**Surface energy and mean nearest-neighbour distance of films that contain tellurium**

The table lists 17 films that contain tellurium with their surface energy and mean nearest-neighbour distance. All values were calculated with MACE-MPA-0 in MACE.

| crystal | crystal structure | film | surface energy (J/m²) | mean nearest-neighbour distance (Å) |
|---|---|---|---|---|
| KNaTe(001) | Pnma | 9.2 Å | 0.3 | 3.18 |
| PbTe(001) | rock salt | 19.3 Å | 0.1 | 3.14 |
| SnPbTe2(010) | C2/m | 6.9 Å | 0.4 | 3.09 |
| Na2Te(010) | Pnma | 9.6 Å | 0.3 | 3.05 |
| ZrTe(100) | Pnma | 11.1 Å | 1.1 | 2.91 |
| MnCdTe2(10-10) | P-3m1 | 14.7 Å | 0.2 | 2.90 |
| Ge2BiSbTe5(010) | Cm | 12.3 Å | 0.1 | 2.84 |
| CrTe(10-10) | NiAs type | 14.3 Å | 0.5 | 2.83 |
| Ge2Sb2Te5(010) | Cm | 12.0 Å | 0.1 | 2.82 |
| PdTe2(001) | Pa-3 | 16.9 Å | 0.2 | 2.73 |
| CrAgTe2(11-20) | R3m | 4.1 Å | 0.2 | 2.68 |
| Cd5TeSe4(100) | I-4m2 | 6.7 Å | 0.3 | 2.66 |
| AlCuTe2(11-20) | P3m1 | 6.4 Å | 0.2 | 2.59 |
| Sc2TeS2(010) | Immm | 10.1 Å | 0.3 | 2.59 |
| FeTe2(010) | Pnnm | 12.5 Å | 0.5 | 2.49 |
| BaTeO3(001) | P2_1/m | 13.5 Å | 0.2 | 2.07 |
| TeO3(11-20) | R-3c | 5.1 Å | 0.9 | 1.89 |

The mean nearest-neighbour distance is largest for KNaTe(001) (3.18 Å) and smallest for TeO3(11-20) (1.89 Å). Knowing the mean nearest-neighbour distance of a crystal here does not tell us much about its surface energy. ZrTe(100) and MnCdTe2(10-10) have nearly the same mean nearest-neighbour distance: 2.91 Å and 2.90 Å. Their surface energy differs clearly, 1.1 J/m² against 0.2 J/m².